Listed below are the calculated work function and mean nearest-neighbour distance of 8 sheets that contain selenium. The calculations were done with PBEsol in the unnamed plane-wave code.

| crystal | work function (eV) | mean nearest-neighbour distance (Å) |
|---|---|---|
| TiSnSe3S | 5.8 | 2.526 |
| ZrW2MoSe8 | 5.4 | 2.539 |
| ZrSnSe3S | 5.9 | 2.602 |
| HfSnSe4 | 5.8 | 2.674 |
| ZrHfSn2Se8 | 5.7 | 2.675 |
| ZrHfTeSe3 | 5.0 | 2.689 |
| ZrTiTe3Se | 5.0 | 2.699 |
| ZrHfTe2Se2 | 5.0 | 2.726 |

In most cases, a larger work function goes together with a smaller mean nearest-neighbour distance. The trend does not hold for HfSnSe4 and ZrW2MoSe8. Although HfSnSe4 has the larger work function of the two (5.8 eV against 5.4 eV), its mean nearest-neighbour distance is larger than that of ZrW2MoSe8 (2.674 Å against 2.539 Å). Of all entries, ZrHfTe2Se2 shows the largest mean nearest-neighbour distance, at 2.726 Å, while TiSnSe3S shows the smallest mean nearest-neighbour distance, at 2.526 Å.